We calculated the band gaps of 13 crystals of space group P3m1 that contain oxygen with PBE, using CP2K 2026.2. The values are collected below. All calculations start from structures relaxed with PBE+D3(BJ). Only the mean atomic mass is not a calculated value. It is derived from the formula.

| crystal | mean atomic mass (u) | band gap (eV) |
|---|---|---|
| InAuO2 | 85.95 | 0.000 |
| TiAlO3 | 24.57 | 0.000 |
| ReSnTeO8 | 50.96 | 0.000 |
| GaAuO2 | 74.67 | 0.000 |
| AlAuO2 | 63.99 | 0.000 |
| ScTaTe2O2 | 85.52 | 0.000 |
| ScAuO2 | 68.48 | 0.175 |
| SnTeSeO8 | 41.21 | 1.018 |
| MoSnTeO8 | 42.75 | 1.567 |
| LuAlO3 | 49.99 | 2.716 |
| YAlO3 | 32.78 | 2.843 |
| ZrMoTeO8 | 40.25 | 3.277 |
| ScAlO3 | 23.99 | 3.582 |

The 4 crystals that contain gold have a mean band gap of 0.044 eV, the others one of 1.667 eV. Crystals with a larger band gap mostly have a lower mean atomic mass. LuAlO3 goes against this tendency. Its band gap is larger than that of TiAlO3 (2.716 eV against 0.000 eV), yet its mean atomic mass is higher (49.99 u against 24.57 u).